The following table reports calculated values of the minimum optical phonon frequency and band gap for 12 crystals that contain sulfur, obtained at the PBEsol level in Quantum ESPRESSO.

```
crystal    structure  min. optical phonon at Γ (cm⁻¹)  band gap (eV)
CdPb2S3        P-3m1                             50.1            0.6
MgGeS3           R-3                             99.4            0.8
MgPbSeS        P-6m2                             37.5            0.7
CdHgS2           R3m                             30.4            0.0
ZnIn2S4          I-4                             80.8            1.5
Hg4TeS3        P-4m2                             11.3            0.0
Hf2P2S         P-3m1                            −37.5            0.0
Sn3Te2S        P-3m1                             11.3            0.0
SrAgSF        P4/nmm                             37.8            1.2
BeCd3SeS3        R3m                             50.2            1.4
Mg2SeS         P-4m2                             96.6            2.7
MgHgS2          R-3m                             83.4            1.6
```

Taken together, the entries show the minimum optical phonon frequency growing with the band gap in most cases, so that a larger band gap mostly goes with a higher minimum optical phonon frequency. A counterexample is provided by ZnIn2S4, whose band gap is larger than that of MgGeS3 (1.5 eV against 0.8 eV) while its minimum optical phonon frequency is lower (80.8 cm⁻¹ against 99.4 cm⁻¹). The 3 crystals that contain selenium have a mean band gap of 1.6 eV, compared with 0.6 eV for the remainder.

Following common practice, imaginary phonon frequencies are listed as negative numbers in the table, so any negative entry signals that the structure, as given, is not stable.